The following table contains the minimum direct gap, electron affinity and ionisation energy of 19 films with (10-10) faces. These values were obtained by calculation with HSE06, run in VASP 6.6.1. The crystal structures had been relaxed with PBEsol before these calculations were made.

| crystal | crystal structure | film | minimum direct gap (eV) | electron affinity (eV) | ionisation energy (eV) |
|---|---|---|---|---|---|
| ScAlN2(10-10) | R-3m | 4.4 Å | 1.1 | 2.86 | 3.9 |
| Sn2PbSe2S(10-10) | P-3m1 | 14.5 Å | 0.6 | 4.06 | 4.6 |
| Zn3TeS2(10-10) | – | 10 Å, Te at the surface | 1.8 | 3.02 | 4.8 |
| Al4SbAs3(10-10) | – | 14 Å, Sb at the surface | 1.5 | 3.54 | 4.8 |
| SiGe3(10-10) | P6_3mc | 6.9 Å, H-capped | 1.9 | 3.20 | 5.0 |
| SnC(10-10) | wurtzite | 9.2 Å, H-capped | 2.9 | 2.12 | 5.0 |
| Ge(10-10) | P6_3/mmc | 3.5 Å, H-capped | 2.2 | 3.08 | 5.2 |
| Cd4TeSe3(10-10) | – | 15 Å, Te at the surface | 1.4 | 4.11 | 5.6 |
| InN(10-10) | wurtzite | 6.1 Å | 1.4 | 4.37 | 5.7 |
| ZnHgSe2(10-10) | P6_3mc | 10.8 Å | 1.3 | 4.48 | 5.8 |
| AlAs(10-10) | wurtzite | 10.4 Å | 2.4 | 3.55 | 5.8 |
| BP(10-10) | wurtzite | 5.5 Å | 2.5 | 4.24 | 5.9 |
| ZnBe3Cd2Te3Se3(10-10) | P31m | 12.2 Å | 2.7 | 3.27 | 5.9 |
| CdSe(10-10) | wurtzite | 3.7 Å | 2.6 | 3.46 | 6.1 |
| ZnSe(10-10) | – | 10 Å, Se at the surface | 2.8 | 3.40 | 6.2 |
| Zn2TeSe(10-10) | – | 7 Å, Se at the surface | 2.9 | 3.39 | 6.3 |
| AlN(10-10) | wurtzite | 8.1 Å | 3.8 | 2.73 | 6.5 |
| Zn3Se2S(10-10) | – | 10 Å, S at the surface | 3.1 | 3.42 | 6.5 |
| MgZnSe2(10-10) | P6_3mc | 10.6 Å | 2.5 | 4.18 | 6.7 |

Of the crystals in the table, AlN(10-10) had the largest minimum direct gap, at 3.8 eV, and Sn2PbSe2S(10-10) the smallest, at 0.6 eV. The minimum direct gap and the ionisation energy generally rose together: a larger minimum direct gap mostly went with a higher ionisation energy. This tendency did not hold for SiGe3(10-10) and ZnHgSe2(10-10). Although SiGe3(10-10) had the larger minimum direct gap (1.9 eV against 1.3 eV), its ionisation energy of 5.0 eV was lower than the 5.8 eV of ZnHgSe2(10-10).